For 14 crystals of four elements the table gives Poisson's ratio and maximum zone-centre phonon frequency without LO shift. The numbers were calculated with PET-MAD-S 1.6, run in UPET 0.3.1.

\begin{tabular}{lrr}
\hline
crystal & Poisson's ratio & max. phonon at Γ, no LO shift (cm⁻¹) \\
\hline
Y2ScInN4 (I-4m2) & 0.235 & 464.6 \\
Ca2Li2SbAs (Pmm2) & 0.235 & 432.2 \\
Zr2HfTi2N5 (R-3m) & 0.236 & 556.2 \\
Ga8Sb3As2P3 (P3m1) & 0.245 & 360.9 \\
YScInN3 (Imm2) & 0.254 & 536.9 \\
Hf3Ti2NbN6 (Amm2) & 0.266 & 628.0 \\
HfTi2NbN4 (P2/m) & 0.275 & 564.8 \\
Y2Zn8InAg (Pmmm) & 0.278 & 219.0 \\
Ga2In2N3F3 (R3) & 0.288 & 761.2 \\
Li2NbVO6 (R3) & 0.293 & 889.5 \\
MgZn4Te3Se2 (I-4m2) & 0.293 & 310.9 \\
CdHg3Te3S (Pmm2) & 0.361 & 227.6 \\
AlCuAgPd (F-43m) & 0.402 & 249.7 \\
BeSn2PbAs4 (I-4) & 0.461 & 432.9 \\
\hline
\end{tabular}

Same Poisson's ratio roughly, 0.288 for Ga2In2N3F3 and 0.293 for MgZn4Te3Se2, but a clear gap in maximum zone-centre phonon frequency without LO shift, 761.2 cm⁻¹ against 310.9 cm⁻¹. Knowing the Poisson's ratio here tells you little about the maximum zone-centre phonon frequency without LO shift. The 6 crystals that contain nitrogen have a mean Poisson's ratio of 0.259. For the others it is 0.321.